This table holds calculated density and mean nearest-neighbour distance of 8 crystals of four elements. Method: PET-OMat-S, program: UPET.

<table>
<tr><th>crystal</th><th>density (g/cm³)</th><th>mean nearest-neighbour distance (Å)</th></tr>
<tr><td>ZrCuWO6 (P4_2nm)</td><td>6.634</td><td>1.9774</td></tr>
<tr><td>Ga2In3AsN4 (Imm2)</td><td>6.240</td><td>2.1297</td></tr>
<tr><td>GaIn2SbAs2 (P3m1)</td><td>5.265</td><td>2.6596</td></tr>
<tr><td>TiAl12WMo2 (P-1)</td><td>5.077</td><td>2.6755</td></tr>
<tr><td>Si2Ge2SnC (P3m1)</td><td>4.595</td><td>2.2492</td></tr>
<tr><td>AlIn3As2P2 (Amm2)</td><td>4.585</td><td>2.5248</td></tr>
<tr><td>YSc3AlN5 (Cm)</td><td>4.567</td><td>2.1793</td></tr>
<tr><td>Li4SiGeS6 (P1)</td><td>2.191</td><td>2.2371</td></tr>
</table>

Between the density and the mean nearest-neighbour distance of these crystals no clear connection appears.